### Films with (100) faces: density of states near the Fermi level and net spin moment per atom

The table holds calculated density of states near the Fermi level and net spin moment per atom. It covers 18 films with (100) faces. The calculations used PBEsol in VASP.

```
crystal         crystal structure                     film  DOS within 0.2 eV of the Fermi level (states/eV per atom)  net moment per atom (μB)
VWO4(100)                    Cmmm                    6.6 Å                                                       0.35                       0.2
Mn2AlB2(100)                 Cmmm                    5.7 Å                                                       0.54                       0.5
CaMn2Ge2(100)              I4/mmm                    7.9 Å                                                       0.59                       0.9
FeCoB2(100)                Pmn2_1                    7.5 Å                                                       0.60                       0.3
GdAl3Cu(100)                 I4mm                    8.3 Å                                                       0.64                       1.4
Mn2Cu3(100)                  C2/m                    7.3 Å                                                       0.82                       1.5
AlCoPt(100)                  I4mm                    6.9 Å                                                       0.85                       0.5
CaMnZn2(100)               P4/nmm                    6.1 Å                                                       0.98                       0.6
FeBiI(100)                 Pmn2_1                    3.7 Å                                                       0.98                       0.7
YMnAl(100)                      –  10 Å, Al at the surface                                                       0.99                       0.8
FeCo2WP2(100)              Pmn2_1                    3.6 Å                                                       1.01                       0.4
VPd3(100)                  I4/mmm                    5.7 Å                                                       1.10                       0.4
Fe2TeSe(100)                 Pmmn                    7.8 Å                                                       1.11                       0.6
Zr5Ti3V2(100)                   –    8 Å, V at the surface                                                       1.22                       0.3
CoNiPt(100)                P4/nmm                    6.6 Å                                                       1.37                       1.0
Zr5Ti3Ga2(100)                  –   8 Å, Ga at the surface                                                       1.48                       0.1
CoAgIr(100)                  Imm2                    4.0 Å                                                       1.58                       0.9
Ni5Pt(100)                   C2/m                    6.1 Å                                                       1.85                       0.6
```

The highest density of states near the Fermi level belongs to Ni5Pt(100), at 1.85 states/eV per atom. The lowest density of states near the Fermi level belongs to VWO4(100), at 0.35 states/eV per atom. In this table the net spin moment per atom and the density of states near the Fermi level show no clear relation.